**Films that contain nickel and their calculated density of states near the Fermi level and work function**

For 13 films that contain nickel, the density of states near the Fermi level and work function were obtained from PBEsol calculations carried out in CP2K 2026.2, and the results are compiled below. All calculations were carried out on structures previously relaxed with r2SCAN.

\begin{tabular}{lrrrr}
\hline
crystal & crystal structure & film & DOS within 0.2 eV of the Fermi level (states/eV per atom) & work function (eV) \\
\hline
NiPt3Si4(010) & P2\_1/m & 8.8 Å & 0.36 & 5.06 \\
NiPdGe2(010) & P2\_1/m & 7.0 Å & 0.44 & 4.53 \\
NiPdSiGe(001) & P2\_1 & 11.1 Å & 0.47 & 4.57 \\
Co2NiSi6(11-20) & P-3m1 & 5.6 Å & 0.52 & 5.01 \\
LuNi2B2C(100) & I4/mmm & 5.1 Å & 0.54 & 4.16 \\
Al5Co2NiIr2(110) & P2/m & 10.6 Å & 0.55 & 4.56 \\
TaNiB2(001) & Pnma & 8.1 Å & 0.55 & 5.08 \\
CoNiSi3Ge(11-20) & R3m & 5.7 Å & 0.58 & 4.99 \\
Al4CoNiRu2(100) & I4/mmm & 10.4 Å & 0.66 & 5.05 \\
NiAs(10-10) & NiAs type & 9.4 Å & 0.71 & 4.89 \\
HfCoNiSi2(100) & P4/nmm & 7.4 Å & 0.75 & 4.72 \\
NiMo2(101) & I4/mcm & 9.2 Å & 1.22 & 4.74 \\
NiRu(110) & P4/mmm & 9.1 Å & 1.52 & 5.07 \\
\hline
\end{tabular}

Among the crystals listed, NiRu(110) exhibits the highest density of states near the Fermi level, at 1.52 states/eV per atom, while NiPt3Si4(010) exhibits the lowest, at 0.36 states/eV per atom. No clear relation between work function and density of states near the Fermi level is apparent in this set.